The table lists the lattice parameter b, lattice parameter c and volume per atom of 9 crystals of space group Pbcn, calculated with SevenNet-l3i5 in SevenNet.

| crystal | b (Å) | c (Å) | volume per atom (Å³) |
|---|---|---|---|
| Ta2C | 6.298 | 5.39 | 14.14 |
| Mo2C | 6.082 | 5.24 | 12.62 |
| SnO2 | 5.829 | 5.31 | 12.38 |
| HfO2 | 5.786 | 5.26 | 12.44 |
| In2O3 | 5.590 | 5.69 | 12.85 |
| TiO2 | 5.589 | 4.93 | 10.53 |
| MgH2 | 5.459 | 4.94 | 10.02 |
| GeO2 | 5.396 | 4.84 | 9.51 |
| Ga2O3 | 5.071 | 5.19 | 9.81 |

Crystals with a larger volume per atom mostly have a larger lattice parameter b as well. In2O3 and SnO2 run against this: In2O3 has the larger volume per atom (12.85 Å³ against 12.38 Å³), yet its lattice parameter b is smaller (5.590 Å against 5.829 Å). Ta2C has the largest volume per atom, 14.14 Å³, and GeO2 the smallest, 9.51 Å³.